For 11 crystals of space group Pmc2_1, I calculated the effective hole mass, minimum direct gap and volume per atom with PBE in VASP, and the results are in the table below.

| crystal | hole mass (mₑ) | minimum direct gap (eV) | volume per atom (Å³) |
|---|---|---|---|
| BiSbTe3 | 0.22 | 0.633 | 36.92 |
| BiSbSe3 | 0.39 | 0.786 | 30.16 |
| GaAlSb2 | 0.08 | 0.353 | 30.10 |
| Cu2IBr | 0.53 | 0.801 | 25.80 |
| LiTeH | 0.62 | 2.098 | 23.71 |
| TaNbAg2S6 | 1.11 | 0.459 | 23.23 |
| GaAlP2 | 0.34 | 1.614 | 20.87 |
| LiHS | 0.99 | 3.518 | 15.95 |
| AlGaPN | 0.40 | 0.818 | 15.41 |
| VGaO4 | 2.64 | 1.436 | 11.47 |
| GaAlN2 | 0.59 | 2.836 | 11.19 |

On the whole, the minimum direct gap falls as the volume per atom rises in this table. LiTeH doesn't follow this. Its volume per atom is larger than that of AlGaPN (23.71 Å³ against 15.41 Å³), yet its minimum direct gap, 2.098 eV, is larger than the 0.818 eV of AlGaPN. The largest minimum direct gap belongs to LiHS (3.518 eV), while GaAlSb2 has the smallest (0.353 eV). Taking the 3 crystals that contain antimony, the mean minimum direct gap is 0.591 eV, against 1.698 eV for the rest.

Keep in mind that PBE slightly overestimates volumes, so the densities here are likely slightly low.